Results for the maximum gap near the Fermi level and maximum atomic spin moment of arsenic-doped crystals that contain sulfur

For 6 arsenic-doped crystals that contain sulfur, the maximum gap near the Fermi level and maximum atomic spin moment were computed at the HSE06 level with VASP. The values are given in the table. All calculations used structures previously relaxed with PBEsol.

| crystal | crystal structure | defect | max. gap near the Fermi level (eV) | max. spin moment of an atom (μB) |
|---|---|---|---|---|
| Cd2SeS | P3m1 | As-doped, cell of 36 atoms | 0.907 | 0.248 |
| SnS2 | – | As-doped, sheet, cell of 36 atoms | 1.226 | 0.245 |
| Al4Te2SeS | – | As-doped, sheet, cell of 32 atoms | 1.322 | 0.282 |
| In2SeS | – | As-doped, sheet, cell of 32 atoms | 1.424 | 0.278 |
| MgCd2S3 | P3m1 | As-doped, cell of 24 atoms | 1.721 | 0.351 |
| Mg2SeS | R-3m | As-doped, cell of 32 atoms | 2.243 | 0.302 |

Among these crystals, the maximum gap near the Fermi level was largest for As-doped Mg2SeS, with 2.243 eV, and smallest for As-doped Cd2SeS, with 0.907 eV. Across the table, the maximum atomic spin moment and the maximum gap near the Fermi level mostly increased together. The comparison of As-doped Cd2SeS with As-doped SnS2 ran counter to this: a maximum atomic spin moment of 0.248 μB against 0.245 μB came with a maximum gap near the Fermi level of 0.907 eV against 1.226 eV, so the maximum gap near the Fermi level of As-doped Cd2SeS was smaller.